### A table of volume per atom and formation energy for crystals that contain iron

For this exercise we take 8 crystals that contain iron and tabulate their volume per atom and formation energy, values that were calculated with PET-OMat-S using UPET 0.3.1. Only the mean atomic mass does not stem from the calculations, since the formula already determines it.

| crystal | structure | volume per atom (Å³) | mean atomic mass (u) | formation energy (eV/atom) |
|---|---|---|---|---|
| Fe3Co3NiPd2 | P31m | 12.261 | 68 | 0.06 |
| FeCo | C2/m | 11.389 | 57 | -0.01 |
| FeNi3 | P4/mmm | 10.965 | 58 | -0.04 |
| Fe2Ni8PdPt | Pm | 11.816 | 74 | -0.06 |
| FeCo2SnB | P4/mmm | 11.618 | 61 | -0.08 |
| FeNi2Pt | Cmmm | 12.458 | 92 | -0.10 |
| Fe2CoPdB2 | Pma2 | 9.746 | 50 | -0.15 |
| FeB4 | Pnnm | 7.161 | 20 | -0.18 |

- Of all the crystals in the table, FeNi2Pt has the largest volume per atom, 12.458 Å³, and FeB4 the smallest, 7.161 Å³.
- The mean atomic mass and the volume per atom tend to rise together: where the mean atomic mass is higher, the volume per atom is usually larger too.
- A case that runs against it is FeNi3, whose mean atomic mass of 58 u exceeds the 57 u of FeCo, while its volume per atom of 10.965 Å³ is smaller than the value for FeCo, 11.389 Å³.
- For the 3 crystals that contain boron, the volume per atom averages 9.508 Å³, whereas the remaining crystals have a mean of 11.778 Å³.